Here are 9 crystals of space group R3m together with their band gaps. These values are calculated, not measured: the method is PBE, and the program is CP2K 2026.2. All crystal structures were first relaxed with PBEsol, and the calculations were then done on those structures. The mean atomic mass needs no calculation of the electronic structure. The formula is enough to give it.

```
crystal      mean atomic mass (u)  band gap (eV)
Cd6Hg2Se5S3                  97.9          0.000
Ga5Sb4As                     91.1          0.000
AlGaIn2N4                    47.8          0.410
NbSiC2                       36.3          0.000
NbCrSiC                      46.2          0.000
Al3Ga2As3P2                  50.7          1.265
VAlC2                        25.5          0.844
AlGa4Sb5                     91.5          0.245
Zn5Se2S3                     58.1          1.534
```

If we sort the crystals by band gap, the mean atomic mass values come out in no recognisable order. Keep in mind that PBE tends to give band gaps that are smaller than measured values.